The table collects the calculated band gaps of 9 crystals that contain lanthanum, obtained with HSE06@PBE as implemented in GPAW. The crystal structures had previously been relaxed with PBE. No calculation is required for the mean atomic mass, which is determined by the formula.

```json
[
  {"crystal": "LaYNb2O8 (C2)", "mean atomic mass (u)": 45.13, "band gap (eV)": 5.7},
  {"crystal": "LaY2NbO7 (Cmcm)", "mean atomic mass (u)": 47.42, "band gap (eV)": 5.0},
  {"crystal": "LaYTa2O8 (P1)", "mean atomic mass (u)": 59.81, "band gap (eV)": 4.8},
  {"crystal": "LaYTa2O8 (P2)", "mean atomic mass (u)": 59.81, "band gap (eV)": 5.9},
  {"crystal": "La4N2O3 (Pnnm)", "mean atomic mass (u)": 70.18, "band gap (eV)": 2.9},
  {"crystal": "La4S3N2 (Pnnm)", "mean atomic mass (u)": 75.54, "band gap (eV)": 2.1},
  {"crystal": "La4Se3N2 (Pnnm)", "mean atomic mass (u)": 91.17, "band gap (eV)": 2.0},
  {"crystal": "LaLuTl2S4 (C2/m)", "mean atomic mass (u)": 106.36, "band gap (eV)": 2.4},
  {"crystal": "La4Te3N2 (Pnnm)", "mean atomic mass (u)": 107.38, "band gap (eV)": 1.3}
]
```

Across the table, a larger band gap mostly coincides with a lower mean atomic mass. An exception to this tendency is provided by LaYTa2O8 (P2) and LaY2NbO7: LaYTa2O8 (P2) has the larger band gap of the two (5.9 eV against 5.0 eV), yet its mean atomic mass (59.81 u) is higher than that of LaY2NbO7 (47.42 u).

Along the series La4S3N2 2.1 eV, La4Se3N2 2.0 eV, La4Te3N2 1.3 eV, in which one element is replaced by the next member of its group, the band gap falls at each step. A mean band gap of 5.3 eV is obtained for the 4 crystals that contain yttrium, and one of 2.1 eV for the rest.